**Table of maximum atomic spin moment and volume per atom for crystals that contain manganese**

We calculated the maximum atomic spin moment and volume per atom of 8 crystals that contain manganese. The method was PBEsol, and the program was SIESTA.

```
crystal,structure,max. spin moment of an atom (μB),volume per atom (Å³)
MnCdTe2,P-4m2,4.64,32.628
MnZnCd2Te4,Cm,4.42,31.864
MnPdSb,I-4m2,4.21,19.537
MnGaPt2,Heusler,3.83,14.497
MnFeNiPt,P4mm,3.49,12.587
MnCoPt2,P3m1,3.49,13.683
MnO2,rutile,2.63,9.203
Mn3AlC,Pm-3m,1.34,10.732
```

Of all crystals here, MnCdTe2 has the largest maximum atomic spin moment. Its value is 4.64 μB. The smallest maximum atomic spin moment belongs to Mn3AlC, with 1.34 μB. The maximum atomic spin moment and the volume per atom tend to rise together. A larger maximum atomic spin moment usually comes with a larger volume per atom. Compare MnO2 and Mn3AlC: maximum atomic spin moment 2.63 μB and 1.34 μB, volume per atom 9.203 Å³ and 10.732 Å³. Here the crystal with the larger maximum atomic spin moment has the smaller volume per atom, against the trend.